I have now computed density and volume per atom for 14 crystals that contain germanium with PBE, running Quantum ESPRESSO, and the results are collected in the following table. The mean atomic mass column is taken from the formulas and not from any of the runs.

```
crystal,structure,mean atomic mass (u),density (g/cm³),volume per atom (Å³)
K2GeBr6,P4/mnc,70,3.524,33.0
Zr4AlGeC2,P-6m2,61,5.959,17.0
Ta3Si4Ge2,C2,89,9.693,15.2
SiGe2SnO8,C2,35,3.551,16.4
Ni3Ir3Si2Ge,P-6,98,12.707,12.8
La2MoGeN4,P-6m2,63,7.160,14.6
Si2GeSn,R3m,62,4.135,24.8
La5Ge3,P6_3/mcm,114,6.177,30.7
ZnGeAsN,P3m1,57,5.452,17.3
LiMg2Ge,F-43m,32,2.788,19.1
Ca2Ge,antifluorite,51,2.715,31.2
BaAlGeH,P3m1,59,4.542,21.7
Zr2Pt2Si3Ge,Pm,91,9.103,16.6
Ge2SeS,P4/mmm,64,4.959,21.5
```

On the whole, a higher mean atomic mass is mostly found in the crystals whose density is higher. I note an exception in ZnGeAsN compared with K2GeBr6: its density is higher (5.452 g/cm³ versus 3.524 g/cm³), while its mean atomic mass is lower (57 u versus 70 u). The volume per atom explains why K2GeBr6 is less dense than ZnGeAsN even with heavier atoms. For K2GeBr6 it is 33.0 Å³, for ZnGeAsN only 17.3 Å³. Density is the mean atomic mass divided by this volume, so the larger volume of K2GeBr6 decides the comparison.